### Calculated volume per atom, effective electron mass and minimum direct gap for crystals that contain cadmium

Calculated with PBEsol in VASP: volume per atom, effective electron mass and minimum direct gap of 18 crystals that contain cadmium.

| crystal | structure | volume per atom (Å³) | electron mass (mₑ) | minimum direct gap (eV) |
|---|---|---|---|---|
| CaCdB4H16 | Cmm2 | 9.99 | 1.02 | 4.82 |
| Cd3SiGe2N6 | C2/m | 10.64 | 0.14 | 1.34 |
| CdAl2O4 | R3m | 10.91 | 0.31 | 2.54 |
| Al4CdSnO8 | C2/m | 11.10 | 0.83 | 1.30 |
| Zn2Al2CdO6 | R3m | 11.12 | 0.29 | 0.64 |
| Ta2Cd2O7 | Fd-3m | 12.76 | 0.30 | 2.38 |
| HfCd4SnO8 | P2/m | 12.79 | 0.18 | 0.94 |
| MgCd3Sn4O8 | P3m1 | 16.13 | 0.70 | 0.94 |
| RbCdF3 | cubic perovskite | 17.29 | 0.42 | 4.57 |
| Be3Cd3SeS5 | P3m1 | 19.66 | 0.23 | 1.61 |
| AlCd2AgS4 | I-42m | 22.68 | 0.16 | 1.29 |
| Na2Cd3S4 | P-43m | 24.63 | 0.17 | 1.35 |
| MgCd5SeS5 | Cm | 24.97 | 0.14 | 1.20 |
| Mg3CdTeS3 | P3m1 | 25.49 | 0.20 | 0.89 |
| ZnBe2Cd2Te5 | R3m | 27.92 | 0.12 | 1.22 |
| CsCdCl3 | cubic perovskite | 28.26 | 0.24 | 2.24 |
| Be2Cd4Te5Se | Pmm2 | 28.86 | 0.12 | 0.95 |
| MgCd4Te5 | I-4m2 | 34.05 | 0.08 | 0.93 |

Crystals with a larger volume per atom mostly have a smaller effective electron mass. The tendency does not always hold. For RbCdF3, the volume per atom is larger than for Cd3SiGe2N6 (17.29 Å³ against 10.64 Å³), and still its effective electron mass is larger (0.42 mₑ against 0.14 mₑ). The same break shows for CsCdCl3 against AlCd2AgS4. With the larger volume per atom, 28.26 Å³ against 22.68 Å³, CsCdCl3 still has an effective electron mass that is larger, 0.24 mₑ against 0.16 mₑ. Of the crystals listed, 4 contain tellurium. For them the volume per atom averages 29.08 Å³. The remaining crystals average 16.64 Å³.